### Calculated maximum shift of a host atom and maximum gap near the Fermi level of point defects in crystals that contain selenium

Calculated values of the maximum shift of a host atom and maximum gap near the Fermi level are reported for 10 point defects in crystals that contain selenium. Tblite was used throughout, with GFN1-xTB as the method.

```
crystal,crystal structure,defect,max. shift of a host atom (Å),max. gap near the Fermi level (eV)
Mo4TeSeS6,P3m1,"Se interstitial, cell of 37 atoms",1.4,0.29
Mo2SeS3,Pmm2,"Se interstitial, cell of 25 atoms",0.9,0.31
ZrSe2,CdI2 type,"F interstitial, +0.75% biaxial strain in the (0001) plane, cell of 28 atoms",0.8,0.42
Mo5Te2Se8,–,"Te vacancy (site 2 of 2), sheet, cell of 29 atoms",0.4,0.54
WSe2,P6_3/mmc,"Se interstitial, cell of 25 atoms",1.6,0.56
WSeS,P-3m1,"Se vacancy (site 2 of 2), cell of 35 atoms",0.2,0.62
MoSeS,P6_3mc,"S interstitial, cell of 25 atoms",0.7,0.70
W3MoSe7S,P3m1,"S-on-Se antisite (site 7 of 7), cell of 36 atoms",0.0,1.22
PtSeS,–,"S-on-Se antisite, sheet, cell of 36 atoms",0.0,1.26
W2Mo2SeS7,Pm,"W-on-Mo antisite (next to 6 S), cell of 24 atoms",0.0,1.43
```

The maximum gap near the Fermi level ranges from 0.29 eV for the Se interstitial in Mo4TeSeS6 to 1.43 eV for the W-on-Mo antisite in W2Mo2SeS7. On the whole, crystals with a larger maximum gap near the Fermi level are found to have a smaller maximum shift of a host atom. Contrary to this tendency, the Se interstitial in WSe2 has a larger maximum gap near the Fermi level than the Se interstitial in Mo2SeS3 (0.56 eV against 0.31 eV), while its maximum shift of a host atom is larger (1.6 Å against 0.9 Å). The 4 crystals that contain tungsten have a mean maximum gap near the Fermi level of 0.96 eV, compared with 0.59 eV for the others.